### The substitution energy and density of states near the Fermi level of point defects in crystals that contain tellurium

The table below lists the substitution energy and density of states near the Fermi level of 12 point defects in crystals that contain tellurium, as calculated with rev-vdW-DF2 in CP2K 2026.2.

```
crystal,crystal structure,defect,substitution energy (eV),DOS within 0.4 eV of the Fermi level (states/eV per atom)
AuGe2SbTe5,P3m1,"Pb-doped, cell of 36 atoms",-0.6,0.49
Pt2TeSeS2,P3m1,"Cl-doped, cell of 24 atoms",0.4,0.32
GaGe2SbTe5,P3m1,"Zn-doped, cell of 36 atoms",-0.1,0.34
HfTe2,CdI2 type,"Br-doped, cell of 27 atoms",-0.8,0.29
Hf2TeSe3,P3m1,"Cl-doped, cell of 24 atoms",-0.8,0.43
HfSnTe2S2,P3m1,"Ga-doped, −0.5% biaxial strain in the (0001) plane, cell of 24 atoms",-0.7,0.31
Ge2Sb2Te5,P-3m1,"Lu-doped, cell of 36 atoms",-2.8,0.22
NbWTe4,P-6m2,"I-doped, cell of 24 atoms",-0.7,0.33
HfTaTe4,P-3m1,"Bi-doped, cell of 24 atoms",3.5,0.49
TiMoTe2Se2,P3m1,"Bi-doped, cell of 24 atoms",1.1,0.46
TaWTe4,P-6m2,"Sb-doped, cell of 24 atoms",1.8,0.62
CdSiGe2Te5,P3m1,"Li-doped, cell of 36 atoms",-0.6,0.53
```

Of the crystals in the table, Bi-doped HfTaTe4 had the highest substitution energy, at 3.5 eV, and Lu-doped Ge2Sb2Te5 the lowest, at -2.8 eV. A higher density of states near the Fermi level was usually found in the crystals whose substitution energy was higher. One exception was Cl-doped Pt2TeSeS2, whose substitution energy of 0.4 eV was higher than the -0.8 eV of Cl-doped Hf2TeSe3, while its density of states near the Fermi level, 0.32 states/eV per atom, was lower than that of Cl-doped Hf2TeSe3, 0.43 states/eV per atom. Averaged over the 3 crystals that contain antimony, the substitution energy was -1.2 eV, and over the remaining ones 0.4 eV. Only neutral defects were considered, and the reference for exchanged atoms was the pure elements.